## Point defects in crystals that contain arsenic: outward shift of the neighbours and maximum shift of a host atom from calculations

For 13 point defects in crystals that contain arsenic we calculated the outward shift of the neighbours and maximum shift of a host atom with PBE in VASP, and the table collects the results.

```
crystal       crystal structure                                                      defect  mean outward shift of neighbours (Å)  max. shift of a host atom (Å)
In3AsPN                    P3m1            As-on-P antisite (site 1 of 2), cell of 36 atoms                                  0.07                            0.1
Al5InAs3P3                   Cm            Al-on-P antisite (site 1 of 3), cell of 24 atoms                                  0.09                            0.3
Al3GaAsP3                  Pmm2            As-on-P antisite (site 1 of 3), cell of 32 atoms                                  0.06                            0.1
Si2AsP                        –           As vacancy (site 3 of 3), sheet, cell of 35 atoms                                 -0.20                            0.5
Al2In3Sb3As2               Imm2           Sb-on-In antisite (site 2 of 3), cell of 30 atoms                                  0.11                            0.2
In3As2P                    P3m1  As-on-In antisite (next to 3 As and 1 P), cell of 24 atoms                                 -0.04                            0.1
Al2AsP                      R3m                          P-on-As antisite, cell of 52 atoms                                 -0.07                            0.1
NbAs2                      C2/m                                Nb vacancy, cell of 35 atoms                                  0.00                            0.1
Ga5InSb4As2                  Cm           As-on-Sb antisite (site 1 of 4), cell of 24 atoms                                 -0.12                            0.1
Al2Ga2As3P                 P3m1  As-on-Al antisite (next to 1 As and 3 P), cell of 32 atoms                                  0.11                            0.1
GaIn2As2P                  P3m1                          P-on-Ga antisite, cell of 24 atoms                                 -0.03                            0.2
Zr2As3Se                   P4mm                         As-on-Se antisite, cell of 24 atoms                                 -0.03                            0.0
NaCuAs                 P6_3/mmc                                Cu vacancy, cell of 23 atoms                                  0.16                            0.2
```

The outward shift of the neighbours is largest for the Cu vacancy in NaCuAs (0.16 Å) and smallest for the As vacancy in Si2AsP (-0.20 Å). Knowing the outward shift of the neighbours of a crystal here doesn't let you guess its maximum shift of a host atom. There is no clear pattern between them.